### Results for point defects in crystals that contain tin: distance to the site's neighbours and change in volume per atom

I computed the distance to the site's neighbours and change in volume per atom of 14 point defects in crystals that contain tin at the r2SCAN level with the unnamed plane-wave code, and the table below summarizes the values.

| crystal | crystal structure | defect | mean distance to neighbours (Å) | change in volume (%) |
|---|---|---|---|---|
| SnPb3O6 | R-3 | 16.7% In | 2.19 | −1.80 |
| Sn | diamond | Li-doped, cell of 32 atoms | 2.67 | −0.99 |
| Cu3Ag3Sn2 | Pm | 25% In | 2.91 | −0.91 |
| Si9Sn | R3m | Sb-doped, cell of 40 atoms | 2.56 | −0.37 |
| AuSn | NiAs type | 4.17% Ag | 2.87 | −0.31 |
| GeSn | Imm2 | In-doped, cell of 30 atoms | 2.64 | −0.11 |
| La3SnO3 | C2/m | Bi-doped, cell of 28 atoms | 3.86 | 0.17 |
| Si3Ge3Sn2C2 | Cm | B-doped, cell of 30 atoms | 1.97 | 0.58 |
| Cu2ZnSnSe4 | I-4 | Li-doped, cell of 32 atoms | 2.49 | 0.65 |
| GeSn3C2 | P3m1 | 25% N | 2.24 | 0.84 |
| Ca2SnO4 | Pbam | Cd-doped, cell of 28 atoms | 2.22 | 1.00 |
| HfCo2Sn | Heusler | Pd-doped, cell of 32 atoms | 2.77 | 1.55 |
| ZnSnP2 | I-42d | 10% In | 2.55 | 2.16 |
| Cu4SnP10 | R3m | 10% Ge | 2.35 | 2.34 |

The change in volume per atom and the distance to the site's neighbours do not appear to be related in any clear way here. Of the crystals in the table, Cu4SnP10 with 10% Ge has the largest change in volume per atom (2.34 %) and SnPb3O6 with 16.7% In the smallest (−1.80 %).